# A comparison of transverse speed of sound and Young's modulus across crystals of space group Imma

The following table gives calculated values of transverse speed of sound and Young's modulus for 11 crystals of space group Imma. All values were obtained with PBEsol in the unnamed plane-wave code.

```
crystal,transverse speed of sound (km/s),Young's modulus (GPa)
PtSnTe4,1.3,34
LiInTe2,1.6,41
PtSnSe4,1.8,57
PtSnS4,2.3,71
Ca3SiSe,2.3,35
MgZnGeS4,2.6,65
Ca3SiS,2.8,46
AlCuW,3.4,330
TiMoN,3.9,293
NbCrN2,4.3,355
ScZnAlO4,4.4,221
```

As a rule, though with some exceptions, the crystals with a higher transverse speed of sound are also those with a higher Young's modulus. Ca3SiS departs from this tendency. Its transverse speed of sound is higher than that of PtSnS4 (2.8 km/s against 2.3 km/s), yet its Young's modulus is lower (46 GPa against 71 GPa).

A similar exception is presented by ScZnAlO4 and AlCuW. Of the two, ScZnAlO4 has the higher transverse speed of sound (4.4 km/s and 3.4 km/s, respectively), while its Young's modulus of 221 GPa is nonetheless lower than the value of 330 GPa obtained for AlCuW. The Young's modulus is highest for NbCrN2, at 355 GPa, and lowest for PtSnTe4, at 34 GPa. The series PtSnS4 71 GPa, PtSnSe4 57 GPa, PtSnTe4 34 GPa, in which one element descends its group, shows a Young's modulus that decreases throughout.